Here we look at 6 point defects in crystals that contain nitrogen. Their gap between filled and empty levels and maximum atomic spin moment were calculated in GPAW with PBEsol+D3(BJ), and the table below shows the results. Before these calculations, all structures were relaxed with a different method, PBE.

| crystal | crystal structure | defect | gap between filled and empty levels (eV) | max. spin moment of an atom (μB) |
|---|---|---|---|---|
| LiH2N | Fddd | 25% Si | 0.36 | 0.24 |
| Si3Ge3N8 | C2 | Si vacancy (site 1 of 2), cell of 27 atoms | 0.00 | 0.24 |
| Si3N4 | P6_3/m | S-doped, cell of 28 atoms | 0.39 | 0.13 |
| GaAlN2 | R3m | Pb-doped, cell of 28 atoms | 0.00 | 0.12 |
| Ge5SnN8 | R-3m | 10% Ga | 0.00 | 0.05 |
| Al6C3N2 | R-3m | C vacancy (4-fold site), cell of 32 atoms | 0.04 | 0.00 |

The gap between filled and empty levels and the maximum atomic spin moment do not appear to be related in any clear way for these crystals.